For each of 9 crystals that contain scandium, the table gives the density of states near the Fermi level, formation energy and mean nearest-neighbour distance as calculated with PBEsol in VASP 6.6.1.

| crystal | DOS within 0.2 eV of the Fermi level (states/eV per atom) | formation energy (eV/atom) | mean nearest-neighbour distance (Å) |
|---|---|---|---|
| ScVPb2O6 (P4/mmm) | 0.07 | -2.14 | 2.0794 |
| ScAuSi (P-6m2) | 0.37 | -0.83 | 2.5961 |
| Sc6RhTe2 (P-62m) | 1.12 | -0.83 | 2.8427 |
| Sc2Ir (I4/mcm) | 1.17 | -0.76 | 2.7545 |
| Sc3InC (Pm-3m) | 0.15 | -0.73 | 2.4396 |
| Sc3BBi (Pm-3m) | 0.53 | -0.61 | 2.5072 |
| ScHfNi4 (F-43m) | 0.67 | -0.52 | 2.5468 |
| ScGa2InN4 (Cmmm) | 0.09 | -0.48 | 2.1969 |
| MgSc (CsCl type) | 1.22 | -0.03 | 3.0862 |

A higher density of states near the Fermi level mostly goes with a larger mean nearest-neighbour distance in these crystals. A deviation: Sc2Ir has density of states near the Fermi level 1.17 states/eV per atom and mean nearest-neighbour distance 2.7545 Å, while Sc6RhTe2 has density of states near the Fermi level 1.12 states/eV per atom and mean nearest-neighbour distance 2.8427 Å. Although the density of states near the Fermi level of Sc2Ir is higher, its mean nearest-neighbour distance is smaller. Of the crystals listed, MgSc has the highest density of states near the Fermi level (1.22 states/eV per atom) and ScVPb2O6 the lowest (0.07 states/eV per atom).